Listed below are 11 point defects in crystals that contain platinum together with their density of states near the Fermi level, outward shift of the neighbours and defect formation energy. All values were calculated with rev-vdW-DF2 using VASP.

```
crystal      crystal structure                                                                         defect  DOS within 0.4 eV of the Fermi level (states/eV per atom)  mean outward shift of neighbours (Å)  defect formation energy (eV)
PtSeS                    P-3m1                                             Se-on-S antisite, cell of 24 atoms                                                      0.246                                  0.04                         0.107
Pt3TeSe4S                   Cm                              Te-on-Se antisite (site 4 of 4), cell of 27 atoms                                                      0.287                                  0.02                         0.320
NiPtTe2                    R3m  Ni-on-Pt antisite, +1.5% biaxial strain in the (0001) plane, cell of 28 atoms                                                      0.545                                 -0.10                         0.377
PtSnSe4                  P-3m1                             Pt-on-Se antisite (next to 3 Sn), cell of 24 atoms                                                      0.204                                 -0.19                         0.891
Pt3Te2Se2S2               P3m1                              Pt-on-Te antisite (site 2 of 2), cell of 36 atoms                                                      0.303                                 -0.09                         1.050
PtTeSe                    P3m1                                                   Se vacancy, cell of 26 atoms                                                      0.375                                  0.10                         1.888
NiPtS2                     R3m                              Ni-on-S antisite (next to 3 Ni), cell of 28 atoms                                                      0.598                                 -0.14                         2.171
Pt3Se4S2                  P3m1                                     Pt vacancy (site 3 of 3), cell of 35 atoms                                                      0.361                                  0.09                         3.098
PtMoTe4                  P-6m2                                    Te vacancy (next to 3 Mo), cell of 23 atoms                                                      0.593                                  0.00                         3.207
PtSnSe3S                  P3m1                                                   Pt vacancy, cell of 23 atoms                                                      0.274                                 -0.10                         3.275
TiPtS4                   P-3m1                                                   Pt vacancy, cell of 23 atoms                                                      0.413                                 -0.12                         3.861
```

Among the listed crystals, the outward shift of the neighbours is largest for the Se vacancy in PtTeSe, at 0.10 Å, and smallest for the Pt-on-Se antisite in PtSnSe4, at -0.19 Å. Between defect formation energy and outward shift of the neighbours, no clear connection can be made out for these crystals. The energies listed are for neutral defects. Atoms removed or added are exchanged with the pure elements.